# Table of work function and density of states near the Fermi level for films with (100) faces that contain molybdenum

Each row of the table corresponds to one of 11 films with (100) faces that contain molybdenum and gives its work function and density of states near the Fermi level. The values were calculated with PBEsol using the unnamed code.

```
crystal,crystal structure,film,work function (eV),DOS within 0.2 eV of the Fermi level (states/eV per atom)
W2MoSi6(100),C2/m,15.6 Å,4.52,0.3
WMo5(100),P2/m,10.8 Å,4.08,0.6
Ta5Nb2W5Mo3(100),–,"8 Å, Nb at the surface",4.07,1.1
WMo3C4(100),Imm2,5.8 Å,4.42,0.6
Ta2Mo2CN(100),I-4m2,6.5 Å,4.17,0.8
Ag2Mo3(100),C2/m,6.8 Å,4.43,1.1
Ti3MoSi2C6(100),C2,9.7 Å,3.96,0.3
Ti2Mo5(100),C2/m,9.8 Å,3.85,0.9
Ni4Mo(100),I4/m,8.5 Å,4.90,1.0
FeMoSi2(100),P2_1,13.9 Å,3.95,0.8
WMoSi4(100),C2/m,15.6 Å,4.50,0.3
```

The work function ranges from 3.85 eV for Ti2Mo5(100) up to 4.90 eV for Ni4Mo(100). No clear trend connects the density of states near the Fermi level with the work function here.